Young's modulus, volume per atom and band gap for crystals of three elements

Calculated values of Young's modulus, volume per atom and band gap follow for 8 crystals of three elements. Method: PBEsol. Program: VASP. The column of mean atomic mass needs no calculation, only the formula.

| crystal | structure | Young's modulus (GPa) | volume per atom (Å³) | band gap (eV) | mean atomic mass (u) |
|---|---|---|---|---|---|
| BeAlCo2 | Heusler | 297 | 10.0 | 0.0 | 38.47 |
| Ta3SiC4 | P-43m | 188 | 13.0 | 0.0 | 77.37 |
| NaLi2F3 | Immm | 93 | 9.6 | 7.5 | 15.64 |
| NaSrSb | half-Heusler | 35 | 36.1 | 1.6 | 77.46 |
| Zr2SiN4 | spinel | 328 | 11.7 | 0.0 | 38.08 |
| LiNi3H4 | Pm-3m | 204 | 6.1 | 0.0 | 23.38 |
| Mg2ZnPd | P4/mmm | 92 | 16.3 | 0.0 | 55.10 |
| Cs2ReCl6 | Fm-3m | 17 | 29.6 | 0.9 | 73.86 |

The Young's modulus ranges from 17 GPa for Cs2ReCl6 to 328 GPa for Zr2SiN4. As a rule, though with exceptions, a crystal with a higher Young's modulus here has a smaller volume per atom. Zr2SiN4 goes against this. Its Young's modulus is higher than that of NaLi2F3 (328 GPa against 93 GPa), yet its volume per atom is larger (11.7 Å³ against 9.6 Å³).